Listed below are minimum direct gap and electron affinity of 9 sheets that contain germanium. All values were calculated with LDA using VASP. The structures used here had been relaxed with rev-vdW-DF2.

```
crystal              form  minimum direct gap (eV)  electron affinity (eV)
Ge2NCl           2 layers                     1.05                    4.88
GeSnBi4Te8       2 layers                     0.49                    4.64
Ge2PBr       single layer                     1.15                    4.58
Ge2Bi3SbTe8  single layer                     0.99                    4.43
GeBiSbTe4    single layer                     0.93                    4.41
GePbS3       single layer                     2.12                    3.98
GeS              2 layers                     1.38                    3.76
GeSe         single layer                     1.07                    3.70
TlGeF3           2 layers                     3.38                    2.84
```

- TlGeF3 has the largest minimum direct gap in the table, 3.38 eV. The smallest belongs to GeSnBi4Te8, with 0.49 eV.
- As a rule, though not in every case, the crystals with a larger electron affinity have a smaller minimum direct gap.
- Ge2NCl and GeBiSbTe4 go against this tendency. The electron affinity of Ge2NCl is 4.88 eV and that of GeBiSbTe4 is 4.41 eV, but the minimum direct gap of Ge2NCl, 1.05 eV, is larger than that of GeBiSbTe4, 0.93 eV.